This page collects calculated change in volume per atom and distance to the site's neighbours for 20 arsenic-doped crystals. The calculations used PBE+D3(BJ) in VASP 6.6.1.

```
crystal,crystal structure,defect,change in volume (%),mean distance to neighbours (Å)
Sb2Se3,R-3m,"As-doped, cell of 35 atoms",-0.813,2.8923
ZrHfSe3S3,Pm,"As-doped, cell of 32 atoms",-0.865,2.8431
BiSbTe2,P3m1,"As-doped, cell of 36 atoms",-0.817,2.8161
ZrSnSe2S2,Pm,"As-doped, cell of 24 atoms",-0.957,2.7648
BiSb3Te4Se2,R3m,"As-doped, cell of 30 atoms",-1.941,2.7558
ZrHf2Se4S2,P3m1,"As-doped, cell of 36 atoms",-1.166,2.6589
HfSe2,CdI2 type,"As-doped, −1% biaxial strain in the (0001) plane, cell of 27 atoms",-0.943,2.6383
In4Se3S,P3m1,"As-doped, cell of 32 atoms",0.312,2.6099
NbTeSe,P-6m2,"As-doped, cell of 36 atoms",-0.085,2.5629
W2TeS3,P3m1,"As-doped, cell of 24 atoms",-0.040,2.5511
Pt2TeS3,P3m1,"As-doped, cell of 24 atoms",0.644,2.5392
ReMo3S8,Pmm2,"As-doped, cell of 24 atoms",-0.784,2.5383
Mo2SeS3,Pmn2_1,"As-doped, cell of 24 atoms",-0.593,2.5342
WSe2,P6_3/mmc,"As-doped, cell of 24 atoms",-0.805,2.5308
WMoS4,R3m,"As-doped, cell of 24 atoms",-0.802,2.5251
Mo2Se3S,Pmn2_1,"As-doped, cell of 24 atoms",-1.291,2.5242
Se,P3_121,"As-doped, +3% biaxial strain in the (0001) plane, cell of 27 atoms",-0.988,2.4640
PtSnSe2S2,P3m1,"As-doped, cell of 36 atoms",-1.306,2.4629
GaInSeS,R3m,"As-doped, cell of 28 atoms",-0.829,2.4434
GaSe,P6_3/mmc,"As-doped, cell of 32 atoms",-0.948,2.4145
```

The table shows no clear link between distance to the site's neighbours and change in volume per atom. The distance to the site's neighbours of As-doped Pt2TeS3 (2.5392 Å) is close to that of As-doped Mo2Se3S (2.5242 Å). The change in volume per atom, however, is 0.644 % for As-doped Pt2TeS3 and -1.291 % for As-doped Mo2Se3S. Averaged over the 15 crystals that contain selenium, the change in volume per atom is -0.881 %. For the rest it is -0.360 %.